## Calculated maximum atomic spin moments of crystals that contain strontium

Here are the maximum atomic spin moments I calculated for 10 crystals that contain strontium, using HSE06 as implemented in VASP. For the structures, I took the ones previously relaxed with r2SCAN. Unlike the other columns, the mean atomic mass was not calculated but simply taken from the formula.

| crystal | structure | max. spin moment of an atom (μB) | mean atomic mass (u) |
|---|---|---|---|
| BaSrMn2O6 | P-6m2 | 2.933 | 43 |
| Sr4TiRuO8 | Cmmm | 1.509 | 45 |
| Sr3Ni2O5 | Immm | 0.001 | 46 |
| Sr3Zr2RuO9 | P4/mmm | 1.659 | 46 |
| SrCaRu2O6 | P4/mmm | 1.636 | 43 |
| SrCrO2 | P4/mmm | 3.426 | 43 |
| SrNi2O6 | P-31m | 0.334 | 33 |
| SrMnO2 | P4/mmm | 2.937 | 44 |
| Sr2NiTeO6 | I4/m | 1.750 | 46 |
| Sr3Mn2O5 | Immm | 3.681 | 45 |

Sorting the table by mean atomic mass does not bring the maximum atomic spin moment into any recognisable order.